The table below lists the minimum optical phonon frequency and maximum zone-centre phonon frequency without LO shift of 18 crystals of space group P-43m, all calculated with PBEsol in VASP.

<table>
<tr><th>crystal</th><th>min. optical phonon at Γ (cm⁻¹)</th><th>max. phonon at Γ, no LO shift (cm⁻¹)</th></tr>
<tr><td>Sr4GeBr4</td><td>39.2</td><td>155.06</td></tr>
<tr><td>Rb4HfSe4</td><td>27.0</td><td>235.17</td></tr>
<tr><td>MgMn3Te4</td><td>39.5</td><td>240.53</td></tr>
<tr><td>NbAu3Se4</td><td>34.5</td><td>266.85</td></tr>
<tr><td>AlGa3Bi4</td><td>29.8</td><td>275.05</td></tr>
<tr><td>NaHfCu3Se4</td><td>71.9</td><td>296.50</td></tr>
<tr><td>TaSi3Ge4</td><td>52.0</td><td>351.41</td></tr>
<tr><td>Au4AsF</td><td>-28.3</td><td>351.61</td></tr>
<tr><td>SiGe7</td><td>73.8</td><td>378.63</td></tr>
<tr><td>NbAg3S4</td><td>50.2</td><td>388.28</td></tr>
<tr><td>Au4PF</td><td>-25.2</td><td>466.65</td></tr>
<tr><td>Sn5C3</td><td>69.0</td><td>475.11</td></tr>
<tr><td>InB3Sb4</td><td>67.5</td><td>524.67</td></tr>
<tr><td>Y3AlN4</td><td>147.0</td><td>587.78</td></tr>
<tr><td>InB3P4</td><td>127.4</td><td>643.81</td></tr>
<tr><td>Au4NF</td><td>12.5</td><td>671.76</td></tr>
<tr><td>NbCu3O4</td><td>-71.0</td><td>692.05</td></tr>
<tr><td>Cu4BrN</td><td>-35.8</td><td>694.94</td></tr>
</table>

The maximum zone-centre phonon frequency without LO shift ranges from 155.06 cm⁻¹ for Sr4GeBr4 to 694.94 cm⁻¹ for Cu4BrN. The minimum optical phonon frequency does not follow the maximum zone-centre phonon frequency without LO shift in any recognisable way here.

When reading the phonon table, keep in mind that a negative value is the usual way of writing an imaginary frequency. Even a single one is enough to conclude that the structure is not stable in this form.